**A table of calculated in-plane Young's modulus, ionisation energy, minimum direct gap and electron affinity for single layers**

Using VASP 6.6.1 and r2SCAN, we determined the in-plane Young's modulus, ionisation energy, minimum direct gap and electron affinity of 8 single layers. The table summarizes these results.

```
crystal	in-plane Young's modulus (N/m)	ionisation energy (eV)	minimum direct gap (eV)	electron affinity (eV)
Bi	27.0	4.35	0.87	3.487
Tl2S	14.9	4.77	1.97	3.081
Sb	35.8	5.11	2.01	3.564
PdSe2	50.8	5.60	1.68	4.041
As	59.0	5.71	2.42	3.744
NbS2Cl2	57.0	5.91	1.96	3.952
Bi2Se3	65.7	6.23	1.56	5.029
SnO2	135.0	8.73	3.98	5.351
```

The extremes of the electron affinity were 5.351 eV for SnO2 and 3.081 eV for Tl2S. In general, a higher ionisation energy went together with a larger electron affinity, although not in every case. Against this tendency, the ionisation energy of Tl2S (4.77 eV) exceeded that of Bi (4.35 eV), while the electron affinity of Tl2S, at 3.081 eV, was smaller than that of Bi, at 3.487 eV.